The values in the table are not measured but calculated: lattice parameter b and Poisson's ratio for 7 crystals of space group P1, obtained with PBE in the unnamed code.

```
crystal       b (Å)  Poisson's ratio
Y2Al2GaInN6  5.9662             0.32
SiGe3N4O2    5.4435             0.21
NbVZnCdO7    5.4293             0.34
TiSi2GeN4O2  5.5132             0.25
Li2CuWMoO8   5.4866             0.24
Si9Ge3N16    7.9236             0.26
Zn4SiGe3N8   5.5039             0.28
```

In this table, the lattice parameter b and the Poisson's ratio show no clear relation. The Poisson's ratio ranges from 0.21 for SiGe3N4O2 up to 0.34 for NbVZnCdO7. Compare NbVZnCdO7 with TiSi2GeN4O2. Their lattice parameters b are almost equal, 5.4293 Å and 5.5132 Å, while their Poisson's ratios differ clearly: 0.34 against 0.25. If we separate the 4 crystals that contain germanium from the rest, the mean Poisson's ratio is 0.25 for the first group and 0.30 for the second.